### Computed density of states near the Fermi level and c-axis product of resistivity and mean free path for crystals of two elements

The table below lists the density of states near the Fermi level and c-axis product of resistivity and mean free path of 6 crystals of two elements, all calculated with PBE in VASP 6.6.1.

```
crystal           DOS within 0.2 eV of the Fermi level (states/eV per atom)  c-axis product of resistivity and mean free path (×10⁻¹⁶ Ω m²)
RuMo (P3m1)                                                            0.91                                                           14.29
VP (NiAs type)                                                         0.65                                                           12.81
Sn2O (CdI2 type)                                                       0.46                                                           12.26
LuPd2 (I4/mmm)                                                         0.59                                                           10.65
TaC (rock salt)                                                        0.32                                                            7.10
HfGa2 (P6/mmm)                                                         0.38                                                            6.85
```

The density of states near the Fermi level and the c-axis product of resistivity and mean free path mostly go up together in this table: a higher density of states near the Fermi level usually comes with a larger c-axis product of resistivity and mean free path. LuPd2 goes against this: its density of states near the Fermi level is higher than that of Sn2O (0.59 states/eV per atom against 0.46 states/eV per atom), yet its c-axis product of resistivity and mean free path is smaller (10.65 ×10⁻¹⁶ Ω m² against 12.26 ×10⁻¹⁶ Ω m²). The density of states near the Fermi level ranges from 0.32 states/eV per atom for TaC up to 0.91 states/eV per atom for RuMo.